Calculated mean nearest-neighbour distance, density of states near the Fermi level, density and formation energy of crystals that contain nitrogen

For 6 crystals that contain nitrogen, the table gives the mean nearest-neighbour distance, density of states near the Fermi level, density and formation energy as calculated with OFR2 in VASP 6.6.1.

```
crystal           mean nearest-neighbour distance (Å)  DOS within 0.2 eV of the Fermi level (states/eV per atom)  density (g/cm³)  formation energy (eV/atom)
Mo2N (P-31m)                                   2.0650                                                       0.65             9.40                     -0.4042
Cr2N (P-31m)                                   1.9089                                                       1.06             6.89                     -0.4386
Hf2TaN (Cmmm)                                  2.1881                                                       0.42            14.39                     -0.8843
Hf2TiN (Cmmm)                                  2.1688                                                       0.62            10.79                     -0.9383
Hf2TiTaN2 (Amm2)                               2.1228                                                       0.40            12.21                     -1.3221
HfTi2TaN4 (Pmm2)                               2.1554                                                       0.43            10.36                     -1.7404
```

As a tendency, the density of states near the Fermi level is lower in those crystals whose density is higher. Compare Hf2TaN and Hf2TiTaN2: the first has the higher density, 14.39 g/cm³ against 12.21 g/cm³, but its density of states near the Fermi level is higher, 0.42 states/eV per atom against 0.40 states/eV per atom.